The table holds calculated bulk modulus and Young's modulus. It covers 11 crystals of space group Fmmm. The calculations used PET-OMAD-S in UPET 0.3.1. Mean atomic mass comes from the chemical formula alone, not from the calculations.

| crystal | bulk modulus (GPa) | mean atomic mass (u) | Young's modulus (GPa) |
|---|---|---|---|
| NaAuPb | 43.4 | 142.4 | 28.65 |
| ZrNb2 | 116.2 | 92.3 | 57.46 |
| BaAl4 | 49.1 | 49.1 | 66.74 |
| Nb2Ag | 146.7 | 97.9 | 111.32 |
| In3Ru2Pb | 103.3 | 125.6 | 131.81 |
| Ti2Zn3Rh3 | 173.9 | 75.1 | 149.03 |
| ZrTa3Si2Ge2 | 164.2 | 104.4 | 152.70 |
| Ti2W5 | 225.8 | 145.0 | 205.34 |
| VMo4 | 243.2 | 86.9 | 229.52 |
| ReMo2 | 291.4 | 126.0 | 247.11 |
| NbW2Mo2Si10 | 198.5 | 62.2 | 366.08 |

The Young's modulus and the bulk modulus tend to rise together. A higher Young's modulus usually comes with a higher bulk modulus. An exception: NbW2Mo2Si10 has a higher Young's modulus than VMo4 (366.08 GPa against 229.52 GPa). Its bulk modulus is lower all the same (198.5 GPa against 243.2 GPa). The bulk modulus ranges from 43.4 GPa for NaAuPb to 291.4 GPa for ReMo2.